Using UPET at the PET-OMat-S level, we calculated the surface energy and mean nearest-neighbour distance of 8 films that contain chromium. The results are tabulated below.

| crystal | crystal structure | film | surface energy (J/m²) | mean nearest-neighbour distance (Å) |
|---|---|---|---|---|
| TiCrS2(10-10) | P-3m1 | 5.9 Å | 0.579 | 2.4104 |
| LiCrSeS(11-20) | R3m | 7.2 Å | 0.717 | 2.3647 |
| CrSb(10-10) | NiAs type | 3.5 Å | 0.864 | 2.6867 |
| YCrO3(001) | Pnma | 7.8 Å | 1.546 | 2.0297 |
| CrSi2(0001) | P6_222 | 8.5 Å | 1.679 | 2.4182 |
| CrCoSi2(001) | P2_1 | 9.0 Å | 2.106 | 2.3260 |
| Ti3Cr2N5(100) | C2/m | 12.8 Å | 2.245 | 1.9850 |
| Ti3CrCN3(010) | Cm | 7.5 Å | 2.524 | 1.9843 |

At 2.524 J/m², the surface energy of Ti3CrCN3(010) is the highest in the set. At the other end, TiCrS2(10-10) has a surface energy of 0.579 J/m². There is a broad tendency for a larger mean nearest-neighbour distance to go with a lower surface energy. CrSb(10-10) and TiCrS2(10-10) go against this tendency. CrSb(10-10) has the larger mean nearest-neighbour distance (2.6867 Å against 2.4104 Å), yet its surface energy is higher (0.864 J/m² against 0.579 J/m²). The comparison of CrSi2(0001) with LiCrSeS(11-20) also runs counter to the trend. With 2.4182 Å, CrSi2(0001) has the larger mean nearest-neighbour distance (the value for LiCrSeS(11-20) is 2.3647 Å), but its surface energy of 1.679 J/m² is higher than the 0.717 J/m² obtained for LiCrSeS(11-20).